Crystals of space group P4mm that contain platinum: lattice parameter a, longitudinal speed of sound, formation energy and elastic constant C33

This entry records calculated lattice parameter a, longitudinal speed of sound, formation energy and elastic constant C33 for 16 crystals of space group P4mm that contain platinum. All values were obtained with SevenNet-l3i5 as implemented in SevenNet 0.13.0.

```
crystal     a (Å)  longitudinal speed of sound (km/s)  formation energy (eV/atom)  C33 (GPa)
Co3Ni3Pt2    3.67                                5.34                       −0.09        298
MnFeNi3Pt3   3.76                                5.14                       −0.13        291
Fe2Pd3Pt3    3.93                                4.69                       −0.19        280
MnFeNi9Pt    3.58                                5.46                       −0.08        264
TiAlPtW      3.16                                4.79                       −0.56        256
CoNiPtRu3    2.69                                5.08                        0.13        234
Fe2Co3Pt3    3.73                                4.77                       −0.14        232
AlCoAgPt     2.89                                4.67                       −0.15        222
Al3NiPtRu    3.02                                5.08                       −0.82        211
Al3NiPtIr    2.98                                4.58                       −0.87        195
AlAgPtIr     2.85                                3.99                       −0.28        195
Al3NiPtRh    3.00                                4.99                       −0.92        190
Al3CoNiPt    2.88                                5.23                       −0.76        190
CuPtIrRu     2.73                                4.16                       −0.04        184
CoNiCu3Pt    2.67                                4.44                        0.03        154
Mn3CoNiPt    3.02                                4.54                       −0.19        151
```

There is a general tendency for the lattice parameter a to be larger in crystals whose elastic constant C33 is higher. The tendency does not hold for CoNiPtRu3 and Mn3CoNiPt. Although the elastic constant C33 of CoNiPtRu3 is higher (234 GPa, compared with 151 GPa), its lattice parameter a of 2.69 Å is smaller than the 3.02 Å of Mn3CoNiPt.